Table of formation energy and elastic constant C44 for crystals of space group P3m1

The following table contains the calculated formation energy and elastic constant C44 for 17 crystals of space group P3m1. All values were obtained with SevenNet-0 in SevenNet.

\begin{tabular}{lrr}
\hline
crystal & formation energy (eV/atom) & C44 (GPa) \\
\hline
SiGe & -0.01 & 28.6 \\
AlGaInSb3 & -0.14 & 13.6 \\
InNiAu & -0.07 & 5.7 \\
Zn6TeSeS4 & -0.70 & 20.0 \\
GaB3Sb2As2 & 0.15 & 24.6 \\
Si7GeC8 & -0.19 & 104.7 \\
Al2GaNi2 & -0.56 & 34.1 \\
Zn2Cd2TeSe3 & -0.61 & 12.0 \\
TiCrC & -0.45 & 65.9 \\
Zr2Cr2SiC3 & -0.38 & 125.1 \\
NiCu3PtIr & 0.02 & 45.2 \\
TiNb2Co8Mo & -0.20 & 35.0 \\
Al3NiAg & -0.32 & 26.3 \\
AuBS2 & 0.08 & 1.4 \\
Mg2ZnCd3Se2S4 & -0.88 & 11.6 \\
FeCoNi & 0.07 & 21.6 \\
Nb2WCN2 & -0.45 & 104.8 \\
\hline
\end{tabular}

In this set of crystals, the elastic constant C44 varied without any apparent dependence on the formation energy. With 125.1 GPa, Zr2Cr2SiC3 showed the highest elastic constant C44 of all entries. At the other end, the elastic constant C44 of AuBS2 was 1.4 GPa. The 4 crystals that contain carbon had a mean elastic constant C44 of 100.1 GPa, compared with 21.5 GPa for the remainder.